## Worked example on crystals that contain oxygen: Young's modulus and Debye temperature

The table below listed the Young's modulus and Debye temperature of 11 crystals that contain oxygen, all calculated with PBEsol in the unnamed plane-wave code.

```
crystal            structure  Young's modulus (GPa)  elastic Debye temperature (K)
AmRbO2F2                R-3m                  64.48                            253
Ba2TiSnO6              Fm-3m                 257.26                            547
KTaO3       cubic perovskite                 319.03                            606
Li3AlGa2O6                Cm                 106.27                            503
La2ScAlO6               C2/m                 223.51                            543
Y2ScAlO6                C2/m                 201.80                            576
CeO2                fluorite                 211.33                            470
TaAgO3      cubic perovskite                 241.62                            459
Pb2TeO5                 C2/m                  35.70                            173
Sc3O                  P6_322                 131.58                            486
Ba3InO                 Pm-3m                  45.28                            184
```

As a rule, though not without exceptions, the crystals with the higher Young's modulus were also those with the higher Debye temperature. This did not hold for TaAgO3 and Li3AlGa2O6. Although the Young's modulus was higher for TaAgO3 (241.62 GPa) than for Li3AlGa2O6 (106.27 GPa), the Debye temperature of TaAgO3 (459 K) was lower than that of Li3AlGa2O6 (503 K). In this set, the Young's modulus ranged from 35.70 GPa for Pb2TeO5 to 319.03 GPa for KTaO3.